Computed distance to the site's neighbours, change in volume per atom and substitution energy of zirconium-doped crystals

Below are the distance to the site's neighbours, change in volume per atom and substitution energy of 17 zirconium-doped crystals. Every value was computed with PET-OMat-S using UPET 0.3.1.

| crystal | crystal structure | defect | mean distance to neighbours (Å) | change in volume (%) | substitution energy (eV) |
|---|---|---|---|---|---|
| TiSnS4 | Imma | Zr-doped, cell of 36 atoms | 2.569 | -0.14 | -3.593 |
| ScAl | CsCl type | Zr-doped, cell of 32 atoms | 2.932 | -0.04 | 0.273 |
| ScNb3Re2 | Imm2 | Zr-doped, cell of 36 atoms | 3.198 | 0.08 | -0.195 |
| HfTiN | Cmmm | Zr-doped, cell of 24 atoms | 2.247 | 0.31 | 0.065 |
| ScPt3 | Cu3Au type | Zr-doped, cell of 32 atoms | 2.836 | 0.39 | -0.180 |
| Ti2TaNbRu4 | R-3m | Zr-doped, cell of 32 atoms | 2.748 | 0.56 | -0.845 |
| TaWMo | I4mm | Zr-doped, cell of 27 atoms | 3.005 | 0.65 | 0.548 |
| Ta | bcc | Zr-doped, cell of 32 atoms | 2.928 | 0.66 | 0.522 |
| Nb6AsP5 | Cm | Zr-doped, cell of 36 atoms | 2.629 | 0.74 | -0.517 |
| HfNbW2C3 | R3m | Zr-doped, cell of 28 atoms | 2.275 | 0.99 | -0.165 |
| Ti7Nb3Si6 | P-62m | Zr-doped, cell of 32 atoms | 3.058 | 1.02 | -0.153 |
| PtSi | Pnma | Zr-doped, cell of 32 atoms | 2.779 | 1.58 | 0.704 |
| HfTiC | Cmmm | Zr-doped, cell of 24 atoms | 2.267 | 1.74 | 0.298 |
| TiNiSi2 | P4/mmm | Zr-doped, cell of 32 atoms | 2.711 | 1.78 | 0.219 |
| BaSrTi2O6 | Amm2 | Zr-doped, cell of 30 atoms | 2.096 | 2.44 | -0.795 |
| Al2O3 | C2/m | Zr-doped, cell of 30 atoms | 1.959 | 2.85 | 1.408 |
| CrH2 | fluorite | Zr-doped, cell of 24 atoms | 2.040 | 6.24 | -1.576 |

Set against each other, the change in volume per atom and the substitution energy of these crystals show no clear connection. The substitution energy is highest for Zr-doped Al2O3 and lowest for Zr-doped TiSnS4, at 1.408 eV and -3.593 eV respectively. For the defect energies, the defects are neutral and the pure elements serve as the source and sink of atoms.